This exercise uses 7 point defects in crystals that contain sulfur. Their change in volume per atom and substitution energy come from calculations with PBE+D3(BJ) in GPAW.

| crystal | crystal structure | defect | change in volume (%) | substitution energy (eV) |
|---|---|---|---|---|
| Sn2SeS3 | P3m1 | Ti-doped, +1% biaxial strain in the (0001) plane, cell of 24 atoms | -1.09 | -1.7 |
| W2Mo2Se7S | Pm | P-doped, cell of 24 atoms | -1.51 | 1.2 |
| Mo4Se5S3 | P3m1 | P-doped, cell of 36 atoms | -0.79 | 1.6 |
| WMoSe3S | P3m1 | I-doped, cell of 24 atoms | 1.44 | 1.8 |
| TiSnS4 | P-3m1 | Bi-doped, −1.2% biaxial strain in the (0001) plane, cell of 24 atoms | 1.45 | 2.2 |
| WSeS | P6_3mc | Sb-doped, cell of 24 atoms | 0.97 | 2.2 |
| ZrHfSnS6 | P3m1 | Bi-doped, cell of 36 atoms | 2.11 | 5.0 |

The change in volume per atom ranges from -1.51 % for P-doped W2Mo2Se7S to 2.11 % for Bi-doped ZrHfSnS6. As a rule, the substitution energy is higher in the crystals whose change in volume per atom is larger. The rule is not strict. Not every pair follows the trend. Take Ti-doped Sn2SeS3 and P-doped W2Mo2Se7S, with a change in volume per atom of -1.09 % and -1.51 %. The substitution energy values are -1.7 eV and 1.2 eV. So the substitution energy of Ti-doped Sn2SeS3 is lower, against the trend. The energies below are for neutral defects, with atoms exchanged with the pure elements.